### Band gap, mean nearest-neighbour distance and formation energy for a set of crystals that contain calcium

We calculated the band gap, mean nearest-neighbour distance and formation energy for 12 crystals that contain calcium and collected the results in the table below. The method was PBEsol, and the program was the unnamed code. We did not calculate the mean atomic mass. It came straight from the formula of each crystal.

| crystal | structure | mean atomic mass (u) | band gap (eV) | mean nearest-neighbour distance (Å) | formation energy (eV/atom) |
|---|---|---|---|---|---|
| CaTiS3 | I4/mcm | 36.8 | 0.0 | 2.473 | -1.591 |
| Ca2Ti2S5O | Fmm2 | 35.2 | 0.0 | 2.308 | -1.816 |
| Ca2V2S3O3 | Fmm2 | 32.6 | 0.0 | 2.092 | -1.998 |
| Ca2CuCl2O2 | I4/mmm | 35.2 | 0.0 | 2.304 | -2.133 |
| Ca2Hf2S3O3 | Fmm2 | 58.1 | 1.6 | 2.237 | -2.558 |
| Ca2ZrSnO6 | Pmm2 | 38.6 | 3.2 | 2.070 | -2.727 |
| SrCa5V4O14 | Amm2 | 29.8 | 0.0 | 2.018 | -2.856 |
| Sr3Ca3V4O14 | Cmmm | 33.8 | 0.0 | 2.037 | -2.860 |
| Sr2CaV2O7 | Amm2 | 35.8 | 0.0 | 2.050 | -2.860 |
| Ca2Ti2SO5 | Fmm2 | 28.8 | 2.3 | 1.977 | -2.947 |
| Ba2CaTi4PbO12 | Fmm2 | 45.3 | 2.2 | 2.021 | -3.000 |
| CaTiO3 | I4/mcm | 27.2 | 2.4 | 2.034 | -3.236 |

When we sorted the crystals by formation energy, the mean nearest-neighbour distance mostly rose along with it: where the formation energy was higher, the mean nearest-neighbour distance was usually larger too. Not all crystals followed this. Compared with CaTiO3, SrCa5V4O14 had a higher formation energy, -2.856 eV/atom against -3.236 eV/atom, and still a smaller mean nearest-neighbour distance, 2.018 Å against 2.034 Å. The mean nearest-neighbour distance was largest for CaTiS3 at 2.473 Å and smallest for Ca2Ti2SO5 at 1.977 Å.